# Debye temperature, mean nearest-neighbour distance, formation energy and elastic constant C13 across crystals of three elements

Here are 13 crystals of three elements with their Debye temperature, mean nearest-neighbour distance, formation energy and elastic constant C13. The values come from PET-OMat-S calculations run in UPET.

| crystal | elastic Debye temperature (K) | mean nearest-neighbour distance (Å) | formation energy (eV/atom) | C13 (GPa) |
|---|---|---|---|---|
| Ti3NbN4 (R-3m) | 733 | 2.1355 | -1.57 | 203 |
| NbRu3Si2 (P4/mmm) | 428 | 2.5585 | -0.51 | 191 |
| Ru3MoSi4 (P-6m2) | 494 | 2.4785 | -0.44 | 190 |
| Zr3W2N5 (P-6m2) | 593 | 2.2218 | -1.04 | 155 |
| FeCo2Si6 (P-3m1) | 532 | 2.3244 | -0.38 | 89 |
| AlCoCu2 (P3m1) | 403 | 2.5022 | -0.03 | 88 |
| Al2PdSi2 (P-3m1) | 347 | 2.4952 | -0.07 | 76 |
| In8AsN7 (R3) | 337 | 2.2064 | 0.27 | 73 |
| Ga2AsP (P-4m2) | 357 | 2.4295 | -0.37 | 46 |
| In4Au3Sn2 (P3m1) | 147 | 2.8968 | -0.21 | 32 |
| ZnGeTe2 (P4/mmm) | 229 | 2.9416 | -0.13 | 25 |
| NaGaSe2 (I-42d) | 177 | 2.5611 | -0.86 | 25 |
| CaMg2Sb2 (P-3m1) | 273 | 2.9524 | -0.71 | 22 |

Of all the crystals here, In4Au3Sn2 has the lowest Debye temperature, 147 K, and Ti3NbN4 the highest, 733 K. Crystals with a higher Debye temperature mostly have a higher elastic constant C13 as well, though not in every case. CaMg2Sb2 and In4Au3Sn2 go against this. CaMg2Sb2 has the higher Debye temperature of the two (273 K against 147 K), yet its elastic constant C13 is lower: 22 GPa against 32 GPa. Averaged over the 3 crystals that contain nitrogen, the Debye temperature is 554 K. For the rest it is 339 K.